The table below lists mean nearest-neighbour distance and formation energy for 11 crystals that contain antimony, all calculated with rev-vdW-DF2 in VASP.

| crystal | structure | mean nearest-neighbour distance (Å) | formation energy (eV/atom) |
|---|---|---|---|
| AlB7Sb8 | Pmm2 | 2.198 | 0.9132 |
| AlB5Sb6 | Pm | 2.316 | 0.4171 |
| Ga2InB3Sb6 | P3m1 | 2.433 | 0.3079 |
| BSbN2 | Cmm2 | 1.621 | 0.2406 |
| NiSb2Te4 | R-3m | 2.866 | -0.0709 |
| Sb4SeS | P3m1 | 2.875 | -0.1257 |
| PtSbTe3 | R-3m | 2.857 | -0.1906 |
| GeBi2Sb2I2 | R-3m | 3.105 | -0.2315 |
| GaSb3Te2Se3S | Cm | 2.723 | -0.2477 |
| ScGeSbTe4 | Cm | 2.894 | -0.4837 |
| Sc3SbTe6 | R3m | 2.906 | -0.9274 |

As a rule, crystals with a higher formation energy here have a smaller mean nearest-neighbour distance, though not every pair follows it. Look at Sb4SeS and GaSb3Te2Se3S to see that the rule is not strict: Sb4SeS has a higher formation energy (-0.1257 eV/atom against -0.2477 eV/atom), but a larger mean nearest-neighbour distance (2.875 Å against 2.723 Å). Likewise, when we compare AlB5Sb6 with BSbN2, we see a higher formation energy for AlB5Sb6 (0.4171 eV/atom vs. 0.2406 eV/atom) together with a larger mean nearest-neighbour distance (2.316 Å vs. 1.621 Å).

Calculations of this kind don't tell us whether all of these crystals can be made. Some of them exist only on paper.